## Density and elastic constant C44 of crystals that contain sulfur

The density and elastic constant C44 of 17 crystals that contain sulfur were computed at the PET-OMat-S+D3(BJ) level with UPET. The table below collects the results.

\begin{tabular}{lrrr}
\hline
crystal & structure & density (g/cm³) & C44 (GPa) \\
\hline
Al6Ga2Te2Se3S3 & P3m1 & 3.752 & 9.27 \\
In2TeS & P3m1 & 5.302 & 9.65 \\
In2S3 & P-3m1 & 4.854 & 12.82 \\
HfSnSe3S & P3m1 & 6.485 & 12.98 \\
Hg7Se2S5 & R3m & 7.590 & 13.20 \\
Zn3CdTe2SeS & P3m1 & 5.382 & 13.54 \\
WSeS & P-3m1 & 8.694 & 14.12 \\
Hf2SeS3 & P3m1 & 6.632 & 14.65 \\
HfSeS & P3m1 & 6.983 & 15.12 \\
ZrSeS & P3m1 & 4.832 & 15.30 \\
HfSeS & P-3m1 & 7.003 & 15.70 \\
Sc2Zn2S5 & P-3m1 & 3.790 & 20.06 \\
WMoTe2S2 & P-6m2 & 8.075 & 21.05 \\
Zn3TeS2 & P3m1 & 4.831 & 21.80 \\
Zn3HgSeS3 & P3m1 & 5.455 & 23.87 \\
Zn7Se2S5 & R3m & 4.524 & 27.02 \\
Li2S & antifluorite & 1.776 & 37.99 \\
\hline
\end{tabular}

In these results, elastic constant C44 and density did not appear to be related in any clear way. The calculated density was highest for WSeS (8.694 g/cm³) and lowest for Li2S (1.776 g/cm³).